**Computed densities of states near the Fermi level of crystals of space group R3m**

For 8 crystals of space group R3m, the densities of states near the Fermi level were calculated with LDA in Quantum ESPRESSO. The results are given below. Before the present calculations, each structure was relaxed with r2SCAN. Mean atomic masses are taken from the chemical formulas, not from the calculations.

```
crystal     mean atomic mass (u)  DOS within 0.2 eV of the Fermi level (states/eV per atom)
Si6GeC                        32                                                      0.051
CdSnAsP                       84                                                      0.114
Si2Ge3Sn2C                    65                                                      0.193
Ta2AlC                       100                                                      0.337
HfTi2Nb2N5                    53                                                      0.381
Nb2AlC                        56                                                      0.392
V2AlC                         35                                                      0.541
HfNb2V2N5                     54                                                      0.609
```

Knowing the mean atomic mass of a crystal here says little about its density of states near the Fermi level. The mean atomic mass is almost equal for HfTi2Nb2N5 and HfNb2V2N5, at 53 u and 54 u. Their density of states near the Fermi level differs clearly, with 0.381 states/eV per atom against 0.609 states/eV per atom. Some of these crystals exist only on paper. Calculations of this kind do not tell whether all of them can be made.